## Calculated elastic constant C13 and bulk modulus for crystals of space group R3 that contain oxygen

The table below lists the elastic constant C13 and bulk modulus of 12 crystals of space group R3 that contain oxygen, calculated with SevenNet-l3i5 in SevenNet 0.13.0.

```
crystal     C13 (GPa)  bulk modulus (GPa)
Li2SnTeO6          79               121.6
FeRuBi2O6          77               105.1
AlFeBi2O6          38               102.5
TiAl3O6           130               222.7
ScAlGa2O6         112               191.9
LiTa2AuO6          86               118.5
ScAlGaInO6        114               183.6
TiFe2BiO6          89               130.7
Sc2AlInO6         106               171.6
Mg2SiGeO6          75               174.8
TiMn2SnO6         103               154.9
Lu2GaInO6         108               160.4
```

At one end of the bulk modulus range stands TiAl3O6 with 222.7 GPa. At the other end stands AlFeBi2O6 with 102.5 GPa. As a rule, though not without exception, a crystal with a higher elastic constant C13 also has a higher bulk modulus. An exception: TiFe2BiO6 has a higher elastic constant C13 than Mg2SiGeO6 (89 GPa and 75 GPa), but the bulk modulus of TiFe2BiO6, 130.7 GPa, is lower than that of Mg2SiGeO6, 174.8 GPa.